# Calculated band gap and formation energy of crystals of space group R3

The band gap and formation energy given here for 14 crystals of space group R3 were calculated, with LDA as the method and SIESTA as the code.

| crystal | band gap (eV) | formation energy (eV/atom) |
|---|---|---|
| InBAs2 | 0.00 | 0.356 |
| ZrHfTiSe6 | 0.00 | -1.318 |
| GaIn6Sb7 | 0.00 | -0.099 |
| GaIn6As7 | 0.00 | -0.242 |
| Ti2Al9NiPt3 | 0.00 | -0.532 |
| PtIClO8 | 0.41 | -0.103 |
| GaIn6P7 | 0.80 | -0.230 |
| TaNbAg2O6 | 1.34 | -2.361 |
| AlIn3O6 | 1.76 | -2.272 |
| KNaNb2O6 | 2.01 | -3.014 |
| ScIn3O6 | 2.14 | -2.428 |
| YGa2InO6 | 2.52 | -2.550 |
| MgHf2ZnO6 | 4.67 | -3.405 |
| YAl3O6 | 5.22 | -3.557 |

For the 8 entries that contain oxygen, the band gap averages 2.51 eV. The remaining entries average 0.13 eV. As a rule, the formation energy tends to be lower where the band gap is larger. Compare PtIClO8 and ZrHfTiSe6: PtIClO8 has a larger band gap, 0.41 eV against 0.00 eV, and still its formation energy of -0.103 eV/atom is higher than the -1.318 eV/atom of ZrHfTiSe6. GaIn6P7 and Ti2Al9NiPt3 are another exception. GaIn6P7 has the larger band gap (0.80 eV against 0.00 eV), yet its formation energy is higher than that of Ti2Al9NiPt3 (-0.230 eV/atom against -0.532 eV/atom).